Listed below are 8 crystals of three elements together with their Poisson's ratio and effective hole mass, as calculated with r2SCAN in the unnamed plane-wave code.

| crystal | structure | Poisson's ratio | hole mass (mₑ) |
|---|---|---|---|
| Mg2SnSe3 | Immm | 0.260 | 0.2 |
| Cu4Br3Cl | P-43m | 0.399 | 0.7 |
| CuInS2 | P-4m2 | 0.337 | 0.2 |
| GaInS3 | R32 | 0.350 | 0.7 |
| VAgO3 | Fd-3m | 0.361 | 0.8 |
| ScAgS2 | P3m1 | 0.373 | 0.5 |
| ScIn5N6 | P31m | 0.332 | 0.4 |
| Al5InP6 | P31m | 0.270 | 0.4 |

On the whole, the Poisson's ratio is higher in crystals whose effective hole mass is larger, although not in every case. One exception is Al5InP6: its effective hole mass of 0.4 mₑ is larger than that of CuInS2 (0.2 mₑ), but its Poisson's ratio, 0.270, is lower than the 0.337 of CuInS2. Of the crystals in the table, Cu4Br3Cl has the highest Poisson's ratio, at 0.399, and Mg2SnSe3 the lowest, at 0.260.